**Computed ionisation energy, band gap and electron affinity for sheets that contain oxygen**

I calculated the ionisation energy, band gap and electron affinity of 11 sheets that contain oxygen with HSE06, running VASP, and set out the values in the table below. Before these calculations, I relaxed the structures with a different method, r2SCAN.

| crystal | ionisation energy (eV) | band gap (eV) | electron affinity (eV) |
|---|---|---|---|
| Cs2O | 2.362 | 1.3 | 1.09 |
| K2O | 2.389 | 1.3 | 1.11 |
| MgO | 5.987 | 4.3 | 1.71 |
| PbO | 5.257 | 3.5 | 1.74 |
| ZrO2 | 8.893 | 6.1 | 2.76 |
| GeO | 6.295 | 3.3 | 2.98 |
| Tl2O | 5.181 | 1.5 | 3.71 |
| CrClO | 7.663 | 3.4 | 4.26 |
| PtO2 | 8.350 | 3.4 | 4.96 |
| GeSnO4 | 9.639 | 4.6 | 5.00 |
| SnO2 | 9.586 | 4.4 | 5.21 |

Looking down the table, I see that the crystals with a larger band gap mostly show a higher ionisation energy too. I note an exception in MgO and PtO2. Although MgO has a larger band gap (4.3 eV) than PtO2 (3.4 eV), its ionisation energy of 5.987 eV is lower than the 8.350 eV found for PtO2. Likewise, PbO has a larger band gap than GeO, at 3.5 eV against 3.3 eV, while its ionisation energy of 5.257 eV is nonetheless lower than the value of 6.295 eV for GeO.